Table of maximum atomic spin moment, mean nearest-neighbour distance and degree of spin polarisation near the Fermi level for crystals that contain germanium

Quantum ESPRESSO 7.5 calculations with PBE gave the maximum atomic spin moment, mean nearest-neighbour distance and degree of spin polarisation near the Fermi level of the 6 crystals that contain germanium tabulated below.

```
crystal     structure  max. spin moment of an atom (μB)  mean nearest-neighbour distance (Å)  degree of spin polarisation (%)
Mn6InGeC2      P4/mmm                              2.21                               2.0803                            43.57
YMn2Ge2C       P4/mmm                              0.63                               2.2534                            21.95
Co2PdRuGe2      P-6m2                              1.26                               2.4896                            49.53
Mn3Co3Ge2        Amm2                              1.97                               2.4987                            23.35
Fe6SiGe        P4/mmm                              2.22                               2.5289                            58.66
Ru2Ge3         I4/mmm                              0.47                               2.6160                            12.75
```

The largest mean nearest-neighbour distance belongs to Ru2Ge3 (2.6160 Å), the smallest mean nearest-neighbour distance to Mn6InGeC2 (2.0803 Å). In this table, the mean nearest-neighbour distance does not follow the maximum atomic spin moment in any clear way. For Mn6InGeC2 the maximum atomic spin moment is 2.21 μB and the mean nearest-neighbour distance is 2.0803 Å. For Fe6SiGe they are 2.22 μB and 2.5289 Å, so only the mean nearest-neighbour distance differs clearly.